## Elastic constant C11 and density of states near the Fermi level calculated for crystals that contain niobium

GPAW calculations at the PBE level were carried out for 11 crystals that contain niobium, and the resulting elastic constant C11 and density of states near the Fermi level are tabulated below.

```
crystal     structure  C11 (GPa)  DOS within 0.2 eV of the Fermi level (states/eV per atom)
TaNbGe2        P4/mmm      224.8                                                       0.70
NbRe2          I4/mmm      456.2                                                       0.80
NbZn3      Cu3Au type      195.3                                                       0.36
TaNbB2         P4/mmm      448.9                                                       0.20
TaNbN2          P-6m2      620.1                                                       0.19
NbCo3      Cu3Au type      368.0                                                       1.01
Ba2TiNbO6       Fm-3m      290.6                                                       0.22
NbMo        CsCl type      376.6                                                       0.59
NbCoRu2        P4/mmm      357.2                                                       1.16
Nb3Au           Pm-3n      343.0                                                       1.47
TaNbW2         P4/mmm      340.7                                                       0.69
```

The density of states near the Fermi level and the elastic constant C11 do not appear to be related in any clear way here.